**Calculated formation energy, elastic constant C44, elastic constant C12 and Young's modulus for crystals of space group P-3m1**

We start from a table of 12 crystals of space group P-3m1. The columns give the formation energy, elastic constant C44, elastic constant C12 and Young's modulus, which were obtained from PET-MAD-S 1.6 calculations run in UPET 0.3.1.

| crystal | formation energy (eV/atom) | C44 (GPa) | C12 (GPa) | Young's modulus (GPa) |
|---|---|---|---|---|
| P3Se2S | 0.440 | 28.4 | 66.19 | 61.94 |
| AuSn2Bi | 0.000 | 20.6 | 51.00 | 50.00 |
| NbMo2 | -0.045 | 83.7 | 108.78 | 196.50 |
| GeSn2Te2Se | -0.230 | 40.0 | 19.90 | 64.93 |
| TiAlMoC | -0.511 | 129.4 | 69.41 | 264.90 |
| ZnIr2Si2 | -0.529 | 72.1 | 144.76 | 172.25 |
| Al2GaInSe6 | -0.665 | 13.1 | 38.54 | 43.20 |
| TiV2C3 | -0.749 | 199.0 | 109.14 | 404.97 |
| HfTa2C3 | -0.885 | 202.3 | 133.30 | 369.49 |
| Hf2MoN3 | -1.398 | 173.5 | 196.61 | 255.74 |
| Ti6CN5 | -1.851 | 188.3 | 139.58 | 396.10 |
| SrCa2F6 | -4.258 | 44.4 | 54.35 | 100.83 |

Of all the crystals listed, HfTa2C3 has the highest elastic constant C44, 202.3 GPa, while Al2GaInSe6 has the lowest, 13.1 GPa. There is a clear tendency here: where the Young's modulus is higher, the elastic constant C44 is usually higher too. Compare TiAlMoC and Hf2MoN3. TiAlMoC has the higher Young's modulus, 264.90 GPa against 255.74 GPa. But its elastic constant C44, 129.4 GPa, is lower than the 173.5 GPa of Hf2MoN3. The 4 crystals that contain carbon have a mean elastic constant C44 of 179.8 GPa. For the others, the mean is 59.5 GPa.